The table lists transverse speed of sound and shear modulus for 7 crystals that contain arsenic. All values were calculated with MACE-MPA-0 in MACE.

| crystal | transverse speed of sound (km/s) | shear modulus (GPa) |
|---|---|---|
| Cr6SiAs (Pm-3) | 4.053 | 123 |
| CrCoAsP (P3m1) | 2.850 | 55 |
| VMnAs2 (P-3m1) | 2.761 | 51 |
| BaNi2AsP (I4mm) | 2.259 | 32 |
| Al4Bi2SbAs (P-4m2) | 1.996 | 20 |
| In3SbAs2 (Imm2) | 1.820 | 18 |
| Al2GaIn3Sb4As2 (C2) | 1.590 | 16 |

The transverse speed of sound ranges from 1.590 km/s for Al2GaIn3Sb4As2 to 4.053 km/s for Cr6SiAs. When the rows are sorted by shear modulus, the transverse speed of sound column is sorted as well, in the same direction and without exception. A mean transverse speed of sound of 1.802 km/s is found for the 3 crystals that contain antimony, against 2.981 km/s for the rest.